## Table of elastic constant C12, density, elastic constant C33 and Debye temperature across crystals of space group I4/m

The following table gives calculated elastic constant C12, density, elastic constant C33 and Debye temperature for 9 crystals of space group I4/m. The calculations used PET-OMat-S and were carried out in UPET 0.3.1.

```
crystal  C12 (GPa)  density (g/cm³)  C33 (GPa)  elastic Debye temperature (K)
LuSc4N5         91              5.9        371                            718
HfV4N5         133              7.9        651                            669
Zr4HfN5        145              8.5        492                            567
Cu4Pd          114              9.5        180                            320
ThIn4C4        108              8.2        267                            292
CrPt4          147             18.4        281                            283
Ag4TeS5         40              6.1        131                            208
B2Te5            0              5.4         97                            190
In2Te5          −4              5.6         55                            157
```

- The Debye temperature spans a range from 157 K for In2Te5 up to 718 K for LuSc4N5.
- In most rows, a higher Debye temperature is paired with a higher elastic constant C33. Treat this as a tendency, not a rule.
- Cu4Pd and CrPt4 go against this tendency. The Debye temperature of Cu4Pd (320 K) is higher than that of CrPt4 (283 K), yet its elastic constant C33 (180 GPa) is lower than the elastic constant C33 of CrPt4 (281 GPa).